Table of volume per atom, density and effective hole mass for crystals that contain vanadium

This table gives calculated values of the volume per atom, density and effective hole mass for 6 crystals that contain vanadium, obtained with PBEsol in CP2K. The mean atomic mass is not a calculated result. It follows directly from the chemical formula.

```
crystal   structure  volume per atom (Å³)  mean atomic mass (u)  density (g/cm³)  hole mass (mₑ)
LuYV2O8         I-4                  11.4                  41.1             5.97            1.98
LuV2BiO8        I-4                  12.1                  51.2             7.03            1.29
TaVP2O10       Amm2                  13.1                  32.4             4.12            1.25
BiVO4        P4/nbm                  12.8                  54.0             6.99            0.46
V2BiSbO8       P422                  12.5                  46.7             6.21            0.35
VSbO4        P4/nbm                  12.1                  39.4             5.41            0.22
```

There is a general tendency for the density to be higher where the mean atomic mass is higher. Compare BiVO4 (mean atomic mass 54.0 u, density 6.99 g/cm³) with LuV2BiO8 (mean atomic mass 51.2 u, density 7.03 g/cm³). The mean atomic mass is higher for BiVO4, but the density is lower, contrary to the tendency.

The density is highest for LuV2BiO8 (7.03 g/cm³) and lowest for TaVP2O10 (4.12 g/cm³). The 3 crystals that contain bismuth have a mean density of 6.74 g/cm³. For the others the mean is 5.17 g/cm³.